**Computed values of ionisation energy and band gap for films that contain calcium**

I used GPAW with HSE06@PBE to calculate the ionisation energy and band gap of 11 films that contain calcium. The table collects the results. For the structures I relied on a prior relaxation with PBE.

| crystal | crystal structure | film | ionisation energy (eV) | band gap (eV) |
|---|---|---|---|---|
| Ca2Zn2SeS3(11-20) | P3m1 | 8.3 Å | 5.9 | 3.316 |
| CaCd2As2(11-20) | P-3m1 | 8.9 Å | 4.6 | 0.884 |
| BaSr2CaO4(11-20) | – | 8 Å, Ca at the surface | 4.6 | 3.266 |
| CaMgS2(001) | – | 10 Å, Ca at the surface | 5.3 | 3.901 |
| CaBe2CS(11-20) | P3m1 | 5.1 Å | 3.8 | 2.051 |
| CaPbB4C4(100) | I422 | 8.1 Å | 4.7 | 0.844 |
| CaWO4(001) | I4_1/a | 11.5 Å | 8.8 | 5.788 |
| CaH2(100) | Pnma | 5.9 Å | 6.1 | 4.419 |
| CaF2(111) | fluorite | 12.7 Å | 9.9 | 8.673 |
| CaCN2(11-20) | R-3m | 7.4 Å | 5.5 | 4.064 |
| CaO(110) | rock salt | 5.1 Å | 4.5 | 2.840 |

In this table the highest ionisation energy belongs to CaF2(111), with 9.9 eV, and the lowest ionisation energy to CaBe2CS(11-20), with 3.8 eV. In most pairs of crystals, the one with the larger band gap also has the higher ionisation energy. I note CaO(110) and CaPbB4C4(100) as one departure from the rule. The band gap of CaO(110) (2.840 eV) is larger than that of CaPbB4C4(100) (0.844 eV), and still its ionisation energy, 4.5 eV, is lower than 4.7 eV.